# Calculated electron affinity, ionisation energy and minimum direct gap of films that contain gallium

What follows is a table of 13 films that contain gallium together with their electron affinity, ionisation energy and minimum direct gap, each value calculated with HSE06@PBE in GPAW. A prior relaxation with PBE provided the crystal structures on which these calculations are based.

```json
[
  {"crystal": "AlGaO3(11-20)", "crystal structure": "R-3", "film": "4.9 Å", "electron affinity (eV)": 4.49, "ionisation energy (eV)": 8.11, "minimum direct gap (eV)": 3.62},
  {"crystal": "Ga2S3(010)", "crystal structure": "Cc", "film": "9.8 Å", "electron affinity (eV)": 4.13, "ionisation energy (eV)": 6.94, "minimum direct gap (eV)": 2.83},
  {"crystal": "AgGaS2(110)", "crystal structure": "I-42d", "film": "8.2 Å", "electron affinity (eV)": 4.14, "ionisation energy (eV)": 6.80, "minimum direct gap (eV)": 2.72},
  {"crystal": "Ga4InP5(100)", "crystal structure": "Imm2", "film": "4.0 Å", "electron affinity (eV)": 3.44, "ionisation energy (eV)": 6.04, "minimum direct gap (eV)": 2.60},
  {"crystal": "Al2GaAs3(100)", "crystal structure": "Imm2", "film": "4.1 Å", "electron affinity (eV)": 3.36, "ionisation energy (eV)": 5.93, "minimum direct gap (eV)": 2.67},
  {"crystal": "Ga4AsP2N(100)", "crystal structure": "–", "film": "8 Å, N at the surface", "electron affinity (eV)": 3.78, "ionisation energy (eV)": 5.84, "minimum direct gap (eV)": 2.12},
  {"crystal": "GaTlTeSe(100)", "crystal structure": "P4/mbm", "film": "4.2 Å", "electron affinity (eV)": 4.31, "ionisation energy (eV)": 5.74, "minimum direct gap (eV)": 1.57},
  {"crystal": "Ga6AsP5(100)", "crystal structure": "C2", "film": "5.9 Å", "electron affinity (eV)": 4.69, "ionisation energy (eV)": 5.69, "minimum direct gap (eV)": 1.00},
  {"crystal": "AlGaTlP3(010)", "crystal structure": "Imm2", "film": "4.0 Å", "electron affinity (eV)": 3.62, "ionisation energy (eV)": 5.69, "minimum direct gap (eV)": 2.08},
  {"crystal": "Ga3As2P(010)", "crystal structure": "Imm2", "film": "6.0 Å", "electron affinity (eV)": 4.53, "ionisation energy (eV)": 5.57, "minimum direct gap (eV)": 1.54},
  {"crystal": "GaAlAs2(100)", "crystal structure": "P-4m2", "film": "6.1 Å", "electron affinity (eV)": 4.65, "ionisation energy (eV)": 5.57, "minimum direct gap (eV)": 1.35},
  {"crystal": "Al5Ga5In5As9P6(010)", "crystal structure": "–", "film": "10 Å, P at the surface", "electron affinity (eV)": 4.03, "ionisation energy (eV)": 5.48, "minimum direct gap (eV)": 1.57},
  {"crystal": "NbGaC2(10-10)", "crystal structure": "P6_3mc", "film": "5.9 Å", "electron affinity (eV)": 3.02, "ionisation energy (eV)": 3.60, "minimum direct gap (eV)": 0.61}
]
```

Among all entries, AlGaO3(11-20) shows the highest ionisation energy and NbGaC2(10-10) the lowest ionisation energy, with values of 8.11 eV and 3.60 eV respectively. As a broad tendency, the crystals with a higher ionisation energy are also the ones with a larger minimum direct gap, though not in every case. A counterexample appears with Ga6AsP5(100) and Al5Ga5In5As9P6(010): with 5.69 eV against 5.48 eV, Ga6AsP5(100) has the higher ionisation energy, and still its minimum direct gap is smaller, at 1.00 eV compared with 1.57 eV.